Crystals of 5 elements: mean nearest-neighbour distance and band gap

We calculated the mean nearest-neighbour distance and band gap of 9 crystals of 5 elements with r2SCAN in VASP, and the table summarizes the results. No calculation was needed for the mean atomic mass, since it follows from the formula.

```
crystal        structure  mean nearest-neighbour distance (Å)  band gap (eV)  mean atomic mass (u)
GaGeSnSb3Te8          Pm                                2.902            0.0                   118
AlInCuAuTe4          I-4                                2.648            0.6                   114
Zn2CdHg5Se4S4       Amm2                                2.492            0.2                   106
Zn2CdHg2PbS6          P1                                2.445            1.1                    87
InCdAgSiSe4          I-4                                2.636            0.6                    85
Mg2Ag4GeSnSe8         C2                                2.522            0.8                    81
HfTiNbWO8             Pm                                1.992            0.0                    53
NaCaYCu2S4         P-42m                                2.539            1.6                    45
Sc3Al3GaB5N12       P31m                                1.700            2.5                    21
```

Crystals with a higher mean atomic mass mostly have a larger mean nearest-neighbour distance as well, though this is a tendency and not a strict rule. Compare Zn2CdHg2PbS6 with NaCaYCu2S4. Although Zn2CdHg2PbS6 has the higher mean atomic mass (87 u versus 45 u), its mean nearest-neighbour distance of 2.445 Å is smaller than the 2.539 Å of NaCaYCu2S4. The mean nearest-neighbour distance ranges from 1.700 Å for Sc3Al3GaB5N12 to 2.902 Å for GaGeSnSb3Te8.